Change in volume per atom and distance to the site's neighbours for a set of point defects in crystals that contain magnesium

This table holds 10 point defects in crystals that contain magnesium. The change in volume per atom and distance to the site's neighbours shown for each were calculated with MACE-MPA-0 in MACE 0.3.16.

```
crystal,crystal structure,defect,change in volume (%),mean distance to neighbours (Å)
Mg4SiSnO8,F-43m,12.5% P,11.3,2.1393
MgAl2InSi2,Pmn2_1,"Sn-doped, cell of 24 atoms",3.5,2.9937
Mg2As2O7,C2/m,"Bi-doped, cell of 33 atoms",3.1,2.0263
MgZn3O4,P3m1,"In-doped, cell of 32 atoms",2.3,2.0997
MgO,rock salt,"Se-doped, cell of 54 atoms",2.1,2.3413
Mg3ZnO4,Cmmm,"Ag-doped, cell of 32 atoms",2.1,2.3036
MgZn2O3,P6_3mc,"Ga-doped, cell of 36 atoms",0.4,1.9052
MgZn2CdO4,Amm2,12.5% Fe,0.3,2.0406
Mg3Zn2O5,R-3m,"Cu-doped, cell of 40 atoms",0.0,2.1693
MgZn6Te2Se5,R3m,"Fe-doped, cell of 42 atoms",-0.4,2.5846
```

Sorting the table by distance to the site's neighbours does not bring the change in volume per atom values into any recognizable order. The distance to the site's neighbours of Mg4SiSnO8 with 12.5% P (2.1393 Å) is close to that of Cu-doped Mg3Zn2O5 (2.1693 Å). Their changes in volume per atom, 11.3 % and 0.0 %, differ clearly. The largest distance to the site's neighbours in the table belongs to Sn-doped MgAl2InSi2 (2.9937 Å), the smallest to Ga-doped MgZn2O3 (1.9052 Å).